A data brief on films that contain cadmium: band gap, electron affinity, surface energy and ionisation energy

This brief collects calculated values of band gap, electron affinity, surface energy and ionisation energy for 10 films that contain cadmium. All calculations were done with r2SCAN in GPAW 26.7.0.

| crystal | crystal structure | film | band gap (eV) | electron affinity (eV) | surface energy (J/m²) | ionisation energy (eV) |
|---|---|---|---|---|---|---|
| CdHgSeS(11-20) | R3m | 6.5 Å | 1.52 | 4.3 | 0.337 | 5.8 |
| Cd4TeSeS2(010) | Cm | 6.4 Å | 2.12 | 3.8 | 0.338 | 6.0 |
| Zn2CdS3(110) | Cmc2_1 | 5.8 Å | 2.77 | 3.5 | 0.512 | 6.3 |
| MgCdS2(11-20) | R3m | 4.1 Å | 3.25 | 3.4 | 0.486 | 6.7 |
| MgCd2S3(100) | Pmn2_1 | 6.1 Å | 2.62 | 3.6 | 0.561 | 6.3 |
| Cd2SeS(100) | Pmn2_1 | 4.3 Å | 2.36 | 3.7 | 0.346 | 6.1 |
| CdHgS2(100) | Pmn2_1 | 6.3 Å | 2.01 | 4.1 | 0.344 | 6.2 |
| ZnCdTe2(11-20) | P3m1 | 4.4 Å | 2.87 | 3.0 | 0.209 | 5.9 |
| Cd2PCl(11-20) | R3m | 8.6 Å | 1.29 | 4.2 | 0.240 | 5.5 |
| Cd5HgS6(010) | Cm | 18.9 Å | 1.48 | 4.6 | 0.456 | 6.1 |

The highest surface energy in the table belongs to MgCd2S3(100), at 0.561 J/m², and the lowest to ZnCdTe2(11-20), at 0.209 J/m². On the whole, the ionisation energy and the surface energy rise together: a higher ionisation energy mostly goes with a higher surface energy. The trend does not hold for MgCdS2(11-20) and MgCd2S3(100). Although MgCdS2(11-20) has a higher ionisation energy (6.7 eV versus 6.3 eV), its surface energy is lower, at 0.486 J/m² compared with 0.561 J/m².